Below you will find 17 crystals of space group Cm. Their static permittivity, bulk modulus and longitudinal speed of sound were calculated with PBEsol, and VASP 6.6.1 was the program used.

| crystal | static relative permittivity | bulk modulus (GPa) | longitudinal speed of sound (km/s) |
|---|---|---|---|
| Cs2IBrO6 | 6.7 | 20.6 | 2.79 |
| CuAg2SeC3S2N3 | 5.9 | 37.9 | 3.87 |
| Mg3Zn2CdTe6 | 9.8 | 41.2 | 3.59 |
| Mg2ZnAl3Sb3Te3 | 11.3 | 46.4 | 4.15 |
| Mg3Zn3Te2Se4 | 9.3 | 50.1 | 4.08 |
| Be3CdTe4 | 9.4 | 53.5 | 4.10 |
| Zn5SeS4 | 9.3 | 76.0 | 5.19 |
| Al2GaIn2P5 | 12.3 | 77.6 | 5.89 |
| Al2AsP | 11.1 | 79.3 | 6.66 |
| AlGa2AsP2 | 12.6 | 80.3 | 5.99 |
| Mg2TiSiO6 | 8.8 | 117.1 | 7.69 |
| ScAlGaInO6 | 11.3 | 151.2 | 6.92 |
| NbIn2SbO8 | 32.0 | 154.3 | 6.01 |
| ScAl2GaN4 | 10.5 | 178.8 | 8.41 |
| ScAl3N4 | 10.2 | 180.7 | 9.31 |
| Al3InN4 | 9.6 | 181.3 | 8.27 |
| Sc2AlInN4 | 41.1 | 210.9 | 8.38 |

One trend stands out: when the longitudinal speed of sound is higher, the bulk modulus is in most cases higher too. Looking closely, Mg2TiSiO6 and NbIn2SbO8 do not fit the pattern. The longitudinal speed of sound is 7.69 km/s for Mg2TiSiO6 and 6.01 km/s for NbIn2SbO8, while the bulk modulus is 117.1 GPa for Mg2TiSiO6 and 154.3 GPa for NbIn2SbO8, so the bulk modulus of Mg2TiSiO6 is lower.